The table below lists the band gap, electron affinity and ionisation energy of 6 films that contain oxygen. All values were calculated with PBE+U in GPAW. Prior to these calculations, the structures were relaxed with PBEsol.

| crystal | crystal structure | film | band gap (eV) | electron affinity (eV) | ionisation energy (eV) |
|---|---|---|---|---|---|
| YVO4(100) | I4_1/amd | 3.6 Å | 3.5 | 3.4 | 6.91 |
| MnWO4(001) | P2/c | 5.0 Å | 3.1 | 3.6 | 6.66 |
| ScIn2Cu3O6(010) | C2/m | 14.8 Å | 0.8 | 3.6 | 4.38 |
| InCu3O2(0001) | R-3m | 13.0 Å | 0.6 | 3.7 | 4.37 |
| NbVO4(110) | I4_1md | 4.7 Å | 1.6 | 4.7 | 6.35 |
| VO2(001) | rutile | 5.6 Å | 1.2 | 4.9 | 6.10 |

The highest ionisation energy in the table belongs to YVO4(100), with 6.91 eV. The lowest ionisation energy is that of InCu3O2(0001), with 4.37 eV. The order of the crystals by band gap coincides throughout with their order by ionisation energy. Among the crystals in the table, 3 contain vanadium. Their mean ionisation energy is 6.45 eV, compared with 5.14 eV for the remainder.